### Calculated band gaps of crystals of space group P2_1/m that contain oxygen

The table lists the band gaps of 6 crystals of space group P2_1/m that contain oxygen, calculated with LDA in GPAW. The structures used here are those relaxed with PBEsol. Mean atomic masses are obtained from the formulas, independently of any calculation.

| crystal | band gap (eV) | mean atomic mass (u) |
|---|---|---|
| KClO3 | 5.31 | 25 |
| KBrO3 | 4.16 | 33 |
| KIO3 | 2.92 | 43 |
| BaPbS2O6 | 3.44 | 50 |
| BaTeO3 | 2.47 | 63 |
| CuBiO2 | 0.87 | 76 |

In the table, KClO3 has the largest band gap, at 5.31 eV, and CuBiO2 has the smallest band gap, at 0.87 eV. In most cases, a crystal whose mean atomic mass is higher has a smaller band gap. An exception: BaPbS2O6, with a higher mean atomic mass than KIO3 (50 u against 43 u), has a band gap of 3.44 eV, which is larger than the 2.92 eV of KIO3. The 3 crystals that contain potassium have a mean band gap of 4.13 eV. The others have a mean of 2.26 eV. Along KClO3 5.31 eV, KBrO3 4.16 eV, KIO3 2.92 eV, the band gap drops at each step as one element is replaced by the next in its group.